Distance to the site's neighbours, substitution energy and change in volume per atom of lead-doped crystals, calculated values

We report the distance to the site's neighbours, substitution energy and change in volume per atom of 8 lead-doped crystals. Each value was calculated with PBE, as implemented in VASP.

```
crystal	crystal structure	defect	mean distance to neighbours (Å)	substitution energy (eV)	change in volume (%)
InTl	R-3m	Pb-doped, cell of 32 atoms	3.494	-0.078	0.34
CaAl2	cubic Laves	Pb-doped, cell of 24 atoms	2.998	0.399	2.54
Al3GaSb4	R3m	Pb-doped, cell of 32 atoms	2.942	1.165	2.55
Al	P6_3/mmc	Pb-doped, cell of 36 atoms	2.994	1.522	3.11
ScAl2InN4	I-4	Pb-doped, cell of 32 atoms	2.324	2.211	1.58
Li3PSe4	I-42m	Pb-doped, cell of 32 atoms	2.930	2.677	5.16
Sc2CdS4	I-4	Pb-doped, cell of 35 atoms	2.702	4.040	1.46
TaNbCN	P3m1	Pb-doped, cell of 36 atoms	2.449	6.765	2.72
```

The substitution energy spans from -0.078 eV for Pb-doped InTl to 6.765 eV for Pb-doped TaNbCN. Where the distance to the site's neighbours is larger, the substitution energy is usually lower. Compared with Pb-doped ScAl2InN4, Pb-doped Sc2CdS4 has a larger distance to the site's neighbours (2.702 Å against 2.324 Å) but a higher substitution energy (4.040 eV against 2.211 eV), contrary to the trend. The 4 crystals that contain aluminium have a mean substitution energy of 1.324 eV, compared with 3.351 eV for the others.